# Calculated net spin moment per atom and formation energy for crystals that contain silicon

Below are 6 crystals that contain silicon. We calculated their net spin moment per atom and formation energy with PBEsol, using GPAW 26.7.0.

\begin{tabular}{lrr}
\hline
crystal & net moment per atom (μB) & formation energy (eV/atom) \\
\hline
Co5Pt3SiGe3 (P3m1) & 0.142 & -0.272 \\
ZrCo3Ni3Si6 (Cmm2) & 0.034 & -0.660 \\
CoRuSi (half-Heusler) & 0.476 & -0.052 \\
Co3Pd3Si2Ge (P-6) & 0.199 & -0.468 \\
Y4MnFe3Si4 (P-4m2) & 0.189 & -0.679 \\
Fe6Si3GeSn2 (P-6m2) & 0.520 & -0.259 \\
\hline
\end{tabular}

Of all crystals in the table, CoRuSi has the highest formation energy (-0.052 eV/atom). Y4MnFe3Si4 has the lowest formation energy (-0.679 eV/atom). Crystals with a higher formation energy tend to have a larger net spin moment per atom as well. Compare Co5Pt3SiGe3 (formation energy -0.272 eV/atom, net spin moment per atom 0.142 μB) with Co3Pd3Si2Ge (formation energy -0.468 eV/atom, net spin moment per atom 0.199 μB). Co5Pt3SiGe3 has the higher formation energy, yet the smaller net spin moment per atom.